We ran r2SCAN calculations in VASP 6.6.1 on 10 crystals that contain arsenic and collected their mean nearest-neighbour distance, effective hole mass and minimum direct gap in the table below.

| crystal | mean nearest-neighbour distance (Å) | hole mass (mₑ) | minimum direct gap (eV) |
|---|---|---|---|
| In3BAs2P2 (Pmm2) | 2.32 | 0.08 | 0.3 |
| AlGa2SbAs2 (Pm) | 2.49 | 0.13 | 0.6 |
| GaBSbAs (R3m) | 2.23 | 0.16 | 1.1 |
| ZnGa4As4S (R3m) | 2.41 | 0.16 | 1.0 |
| Ga4As3P (Cm) | 2.41 | 0.18 | 1.2 |
| Al5B2As7 (R3m) | 2.29 | 0.22 | 0.7 |
| Al8Ga2Sb5AsP4 (C2) | 2.48 | 0.23 | 1.1 |
| Al5In3As8 (P3m1) | 2.50 | 0.25 | 1.1 |
| Al3As2P (Cmc2_1) | 2.40 | 0.38 | 2.5 |
| KGeAsO (R3m) | 2.10 | 1.01 | 1.1 |

No crystal in the table has an effective hole mass above that of KGeAsO (1.01 mₑ) or below that of In3BAs2P2 (0.08 mₑ). The effective hole mass and the minimum direct gap mostly rise together here, with a few crystals out of step. An exception to watch for is Al5B2As7. Its effective hole mass of 0.22 mₑ is above the 0.16 mₑ of GaBSbAs, and still its minimum direct gap (0.7 eV) is smaller than that of GaBSbAs (1.1 eV).

Not every crystal listed here need exist outside the calculation. Calculations of this kind do not show whether they can all be made, and some exist only on paper.